**Calculated maximum zone-centre phonon frequency without LO shift, mean nearest-neighbour distance and bulk modulus of crystals that contain sodium**

For 16 crystals that contain sodium, the maximum zone-centre phonon frequency without LO shift, mean nearest-neighbour distance and bulk modulus come from calculations with PBE in VASP. The table collects them.

```
crystal	structure	max. phonon at Γ, no LO shift (cm⁻¹)	mean nearest-neighbour distance (Å)	bulk modulus (GPa)
NaSbO3	cubic perovskite	714.1	2.14	143.5
NaLiNb2O6	R3	873.2	1.97	77.6
NaMnF3	cubic perovskite	411.0	2.27	64.8
NaInF4	R-3m	453.6	2.21	60.5
NaSbF4	R-3m	417.1	2.30	48.8
NaLaPI	P4/mmm	196.0	3.02	40.6
Na2TeO4	Fddd	776.6	1.99	31.7
Na3Ag2Cl5	R-3m	232.4	2.82	30.1
Cs2NaBiF6	Fm-3m	426.5	2.50	29.9
Na2CdGe	F-43m	180.4	3.07	29.2
NaLiCl2	P4/mmm	231.3	2.73	27.1
Na6BiP	P-6m2	210.4	2.97	20.5
NaTl2	P6/mmm	106.0	3.28	19.5
NaLiHg	P-6m2	248.5	3.02	18.8
Na6BiSb	P-6m2	188.3	3.15	17.9
Na3I2Cl	P-3m1	188.6	3.09	17.5
```

The highest bulk modulus belongs to NaSbO3, at 143.5 GPa. The lowest belongs to Na3I2Cl, at 17.5 GPa. Crystals with a larger mean nearest-neighbour distance mostly have a lower bulk modulus. NaLaPI and NaLiCl2 break the tendency. With 3.02 Å, NaLaPI has a larger mean nearest-neighbour distance than NaLiCl2, which has 2.73 Å. Yet the bulk modulus of NaLaPI, 40.6 GPa, is higher than that of NaLiCl2, 27.1 GPa.